## Crystals that contain germanium: transverse speed of sound and Young's modulus

We calculated the transverse speed of sound and Young's modulus of 9 crystals that contain germanium with SevenNet-0+D3(BJ), using SevenNet. The results are summarized in the table. Mean atomic masses are derived from the formulas and are not outputs of the calculations.

| crystal | structure | transverse speed of sound (km/s) | mean atomic mass (u) | Young's modulus (GPa) |
|---|---|---|---|---|
| ZrPdGe | half-Heusler | 1.511 | 90.1 | 51.81 |
| MgZnGeO4 | Cm | 2.476 | 32.3 | 74.99 |
| Li8Ge2SO7 | Pm | 3.484 | 19.2 | 94.29 |
| Zn2GeSnO6 | R3 | 2.468 | 41.8 | 107.85 |
| ZrHfTiGeO8 | I-4 | 2.842 | 43.2 | 150.79 |
| Li8GeO6 | R-3 | 4.474 | 14.9 | 158.12 |
| MgCdGe2O6 | R3 | 3.382 | 37.8 | 177.41 |
| Mg2GeSnO6 | R3 | 3.808 | 33.6 | 196.25 |
| Zn4Si3GeN8 | P1 | 4.368 | 33.2 | 254.34 |

Crystals with a higher Young's modulus tend to have a higher transverse speed of sound as well. The trend does not hold for ZrHfTiGeO8 and Li8Ge2SO7. Although ZrHfTiGeO8 has a higher Young's modulus (150.79 GPa versus 94.29 GPa), its transverse speed of sound is lower, at 2.842 km/s compared with 3.484 km/s. Among these crystals, Zn4Si3GeN8 has the highest Young's modulus (254.34 GPa) and ZrPdGe the lowest (51.81 GPa).